## Density and lattice parameter a for a set of crystals of space group P6_222

This table summarises the density and lattice parameter a of 16 crystals of space group P6_222. The values are not measured but were calculated with SevenNet-0 in SevenNet.

```
crystal  density (g/cm³)   a (Å)
SnO2                 3.6  6.1067
CrSi2                5.0  4.4069
GeO2                 3.5  5.4251
MoSi2                6.2  4.6491
WSi2                 9.7  4.6260
CO2                  2.9  4.3089
Al2W                 8.5  4.8807
Mg2Ni                3.5  5.1795
NbSi2                5.6  4.8204
WGe2                11.8  4.8359
TaGe2               11.0  5.0050
BeF2                 2.1  4.9085
TaSi2                8.9  4.8082
WSn2                11.7  5.3769
TiO2                 2.2  5.7476
WAs2                11.5  4.7587
```

Of the crystals listed, SnO2 has the largest lattice parameter a, at 6.1067 Å, and CO2 the smallest lattice parameter a, at 4.3089 Å. No clear relation between the density and the lattice parameter a is evident in this table. The 4 crystals that contain oxygen have a mean lattice parameter a of 5.3971 Å, compared with 4.8547 Å for the remainder. In the series WSi2 4.6260 Å, WGe2 4.8359 Å, WSn2 5.3769 Å, a single element is replaced by the next one down its group, and the lattice parameter a rises at each step.